Ionisation energy, electron affinity and band gap of sheets that contain bromine

Below are 6 sheets that contain bromine. Their ionisation energy, electron affinity and band gap were calculated using r2SCAN as implemented in GPAW. Before the calculations, the structures were relaxed using rev-vdW-DF2.

| crystal | form | ionisation energy (eV) | electron affinity (eV) | band gap (eV) |
|---|---|---|---|---|
| Ge2PBr | single layer | 5.69 | 4.25 | 1.436 |
| CoSBr | 2 layers | 5.96 | 5.80 | 0.156 |
| VBr3 | 2 layers | 6.21 | 5.79 | 0.414 |
| CrSBr | single layer | 6.52 | 5.36 | 1.164 |
| GaSBr | 2 layers | 6.73 | 4.97 | 1.758 |
| PbBr2 | single layer | 7.31 | 4.07 | 3.242 |

Of these crystals, PbBr2 has the largest band gap, at 3.242 eV, whilst CoSBr has the smallest band gap, at 0.156 eV. Crystals with a larger band gap tend to have a smaller electron affinity. The tendency does not hold for GaSBr against Ge2PBr: the band gap is larger for GaSBr (1.758 eV against 1.436 eV), whereas its electron affinity is larger (4.97 eV against 4.25 eV).